We calculated the minimum direct gap, effective hole mass and mean nearest-neighbour distance of 9 crystals of two elements with HSE06, using the unnamed code. The results are shown in the table below. Unlike the other columns, the mean atomic mass needs no calculation of this kind. We can work it out from the formula alone.

```
crystal              mean atomic mass (u)  minimum direct gap (eV)  hole mass (mₑ)  mean nearest-neighbour distance (Å)
Na3P (ReO3 type)                       25                     1.11            1.32                                 2.74
CaO (rock salt)                        28                     5.73            0.85                                 2.40
GeSe2 (I-42d)                          77                     2.81            0.51                                 2.37
Ga4C3 (R-3m)                           45                     2.13            0.38                                 2.01
BeSe (NiAs type)                       44                     3.30            0.37                                 2.44
Be2C (antifluorite)                    10                     5.17            0.29                                 1.86
ZnTe (R3m)                             96                     2.17            0.25                                 2.66
Au3N (ReO3 type)                      151                     1.75            0.20                                 2.14
PbTe (rock salt)                      167                     1.18            0.12                                 3.26
```

In this table, a larger effective hole mass mostly comes with a lower mean atomic mass. We should read this as a tendency, since not every pair of crystals follows it. One exception is given by GeSe2 and Be2C, with values of effective hole mass of 0.51 mₑ and 0.29 mₑ and values of mean atomic mass of 77 u and 10 u. Here the crystal with the larger effective hole mass, GeSe2, has the higher mean atomic mass. Of all the crystals in the table, Na3P has the largest effective hole mass, at 1.32 mₑ, and PbTe has the smallest effective hole mass, at 0.12 mₑ.